This table gives the minimum direct gap, ionisation energy and electron affinity for 7 films that contain indium. The values come from calculations with optB86b-vdW, done in VASP. Before these calculations, the structures were relaxed with r2SCAN.

```json
[
  {"crystal": "InAgSe2(110)", "crystal structure": "I-42d", "film": "13.1 Å", "minimum direct gap (eV)": 0.783, "ionisation energy (eV)": 5.693, "electron affinity (eV)": 4.91},
  {"crystal": "InAs(110)", "crystal structure": "zinc blende", "film": "17.2 Å", "minimum direct gap (eV)": 0.335, "ionisation energy (eV)": 4.945, "electron affinity (eV)": 4.61},
  {"crystal": "InB3Sb2P2(11-20)", "crystal structure": "R3m", "film": "9.3 Å", "minimum direct gap (eV)": 0.601, "ionisation energy (eV)": 4.897, "electron affinity (eV)": 4.51},
  {"crystal": "AlInP2(100)", "crystal structure": "P-4m2", "film": "10.0 Å", "minimum direct gap (eV)": 1.401, "ionisation energy (eV)": 5.432, "electron affinity (eV)": 4.46},
  {"crystal": "InBP2(11-20)", "crystal structure": "P3m1", "film": "7.2 Å", "minimum direct gap (eV)": 1.015, "ionisation energy (eV)": 5.007, "electron affinity (eV)": 4.35},
  {"crystal": "In3SbAsP(010)", "crystal structure": "Cm", "film": "8.9 Å", "minimum direct gap (eV)": 0.888, "ionisation energy (eV)": 4.994, "electron affinity (eV)": 4.11},
  {"crystal": "TaInO4(010)", "crystal structure": "P2/c", "film": "11.6 Å", "minimum direct gap (eV)": 3.185, "ionisation energy (eV)": 7.163, "electron affinity (eV)": 4.06}
]
```

Of all crystals in the table, TaInO4(010) has the largest minimum direct gap, at 3.185 eV. The smallest minimum direct gap belongs to InAs(110), at 0.335 eV. The electron affinity and the minimum direct gap tend to move in opposite directions. Where the electron affinity is larger, the minimum direct gap is mostly smaller. Compare AlInP2(100) with In3SbAsP(010). The electron affinity is larger for AlInP2(100) (4.46 eV) than for In3SbAsP(010) (4.11 eV). Still, the minimum direct gap of AlInP2(100) is larger, at 1.401 eV against 0.888 eV.